Films with (110) faces: surface energy and mean nearest-neighbour distance

The following table collects the surface energy and mean nearest-neighbour distance for 10 films with (110) faces. Every entry comes from a calculation with CHGNet 0.3.0 in the chgnet package.

```
crystal         crystal structure    film  surface energy (J/m²)  mean nearest-neighbour distance (Å)
SnSe(110)               rock salt   8.4 Å                    0.1                                2.839
Cs2GaAgF6(110)              Fm-3m   9.5 Å                    0.2                                2.189
NaC(110)                 I4_1/acd  11.8 Å                    0.3                                1.904
AlP(110)              zinc blende   9.7 Å                    0.5                                2.353
Fe3Sn(110)                  Fm-3m   8.4 Å                    0.6                                2.501
AuPd(110)                  P4/mmm  12.0 Å                    0.8                                2.806
SnO2(110)                I4_1/amd   7.1 Å                    1.0                                2.024
Pd(110)                       fcc   9.7 Å                    1.2                                2.714
FeNi(110)                  P4/mmm   7.0 Å                    1.4                                2.475
Fe3CoB2(110)                 Fmm2   3.6 Å                    1.6                                1.988
```

Of all the crystals listed, SnSe(110) has the largest mean nearest-neighbour distance, 2.839 Å, while NaC(110) has the smallest, 1.904 Å. Comparing surface energy with mean nearest-neighbour distance, we find no clear relation between the two in this table.